Maximum zone-centre phonon frequency without LO shift, shear modulus, elastic constant C11 and elastic constant C44 for a set of crystals of space group P4/m

The table lists the maximum zone-centre phonon frequency without LO shift, shear modulus, elastic constant C11 and elastic constant C44 of 15 crystals of space group P4/m. All values were calculated with PET-OMat-S in UPET.

| crystal | max. phonon at Γ, no LO shift (cm⁻¹) | shear modulus (GPa) | C11 (GPa) | C44 (GPa) |
|---|---|---|---|---|
| MgZr11Si8 | 399 | 83 | 239.30 | 99.5 |
| Al5NiRh4 | 369 | 42 | 271.30 | 107.6 |
| Fe5Co4Pd | 262 | 51 | 259.66 | 105.3 |
| MgTa11Si8 | 454 | 106 | 326.81 | 123.3 |
| Ta2Ga3 | 231 | 60 | 216.19 | 67.8 |
| Li2TaSbO6 | 842 | 98 | 244.01 | 70.4 |
| Cs2SnPbI6 | 107 | 6 | 19.19 | 4.5 |
| Li2TaNbO6 | 865 | 97 | 235.30 | 63.4 |
| Li2TaPO6 | 925 | 130 | 327.43 | 102.8 |
| Al5Rh4Ir | 366 | 94 | 318.35 | 110.5 |
| GaNi5Hg4 | 224 | 26 | 158.47 | 47.8 |
| Ga3Mo2 | 263 | 49 | 188.60 | 75.8 |
| Li2TaAsO6 | 853 | 111 | 275.38 | 88.5 |
| HfTi5Ga4 | 319 | 65 | 214.06 | 93.4 |
| MgHf11Si8 | 414 | 92 | 264.42 | 112.7 |

- The maximum zone-centre phonon frequency without LO shift is highest for Li2TaPO6 and lowest for Cs2SnPbI6. The values are 925 cm⁻¹ and 107 cm⁻¹.
- The table shows a trend. Where the shear modulus is higher, the maximum zone-centre phonon frequency without LO shift is mostly higher.
- Compare Ta2Ga3 and Al5NiRh4. Ta2Ga3 has the higher shear modulus, 60 GPa against 42 GPa. But its maximum zone-centre phonon frequency without LO shift is lower, 231 cm⁻¹ against 369 cm⁻¹.
- This also happens for MgTa11Si8 and Li2TaNbO6. MgTa11Si8 has a higher shear modulus than Li2TaNbO6 (106 GPa vs. 97 GPa). Its maximum zone-centre phonon frequency without LO shift is still lower than that of Li2TaNbO6 (454 cm⁻¹ vs. 865 cm⁻¹).
- In the series Li2TaPO6 925 cm⁻¹, Li2TaAsO6 853 cm⁻¹, Li2TaSbO6 842 cm⁻¹, one element moves down its group. The maximum zone-centre phonon frequency without LO shift falls at each step.
- Mean maximum zone-centre phonon frequency without LO shift: 871 cm⁻¹ for the 4 crystals that contain lithium, 310 cm⁻¹ for the others.

The calculations cannot tell whether each crystal can be made. Some of them are known only from calculations.